**Overview of crystals of space group P3m1 with calculated mean nearest-neighbour distance and density**

The table lists the mean nearest-neighbour distance and density of 10 crystals of space group P3m1, calculated with PET-OMat-S in UPET. The formula alone fixes the mean atomic mass, so this column is not a calculated result.

| crystal | mean nearest-neighbour distance (Å) | mean atomic mass (u) | density (g/cm³) |
|---|---|---|---|
| Mn2Fe3Co | 2.407 | 56.1 | 9.0 |
| HfSi5C6 | 1.921 | 32.6 | 4.7 |
| ScGa2InN4 | 2.025 | 44.4 | 5.4 |
| Ga3AsP2 | 2.399 | 57.7 | 4.4 |
| Cd3HgTe2S2 | 2.658 | 107.1 | 5.7 |
| GaAl3N4 | 1.914 | 25.8 | 3.9 |
| In6Sb2P3N | 2.544 | 86.6 | 5.2 |
| ZrGeSnC | 2.296 | 73.6 | 6.1 |
| Ta3Al2Mo3C4 | 2.263 | 77.7 | 10.0 |
| TiSi5C6 | 1.907 | 21.7 | 3.3 |

Cd3HgTe2S2 has the largest mean nearest-neighbour distance in the table, at 2.658 Å, and TiSi5C6 the smallest, at 1.907 Å. A larger mean nearest-neighbour distance tends to go with a higher mean atomic mass in this table. The tendency does not hold between Mn2Fe3Co and Ta3Al2Mo3C4: the mean nearest-neighbour distance is 2.407 Å for Mn2Fe3Co and 2.263 Å for Ta3Al2Mo3C4, but the mean atomic mass is 56.1 u for Mn2Fe3Co and 77.7 u for Ta3Al2Mo3C4, so Mn2Fe3Co has the lower mean atomic mass. These results do not establish that every crystal listed can be synthesised. Some are known only as calculated structures.